**Calculated maximum atomic spin moment, density of states near the Fermi level and degree of spin polarisation near the Fermi level of crystals of space group P4/nmm**

Listed in the table are the maximum atomic spin moment, density of states near the Fermi level and degree of spin polarisation near the Fermi level of 8 crystals of space group P4/nmm, computed with LDA using the FLEUR code. The structures themselves come from an earlier relaxation with PBEsol, not from the method used for the properties. The column with the mean atomic mass follows from the formula alone, not from the calculations.

| crystal | max. spin moment of an atom (μB) | DOS within 0.2 eV of the Fermi level (states/eV per atom) | mean atomic mass (u) | degree of spin polarisation (%) |
|---|---|---|---|---|
| CaMnBi2 | 3.343 | 0.7 | 128 | 13.63 |
| RbMnBi | 3.880 | 0.8 | 116 | 32.76 |
| MnAlPb | 2.022 | 0.7 | 96 | 23.23 |
| SmRuSi | 5.617 | 4.5 | 93 | 90.49 |
| RbMnSb | 3.639 | 0.8 | 87 | 17.40 |
| MnAlSn | 1.726 | 0.7 | 67 | 54.32 |
| LaMnPS | 1.397 | 0.7 | 64 | 6.25 |
| AlCo | 0.863 | 1.1 | 43 | 42.94 |

At one end of the range is SmRuSi, whose maximum atomic spin moment is largest in the table at 5.617 μB, and at the other end is AlCo, whose maximum atomic spin moment is smallest, at 0.863 μB. As a rule, though not without exceptions, the crystals whose mean atomic mass is higher also have a larger maximum atomic spin moment. Look at CaMnBi2 and SmRuSi to see that the rule is not strict: CaMnBi2 has a higher mean atomic mass (128 u against 93 u), but a smaller maximum atomic spin moment (3.343 μB against 5.617 μB). The mean maximum atomic spin moment is 1.537 μB for the 3 crystals that contain aluminium and 3.575 μB for all other crystals in the table.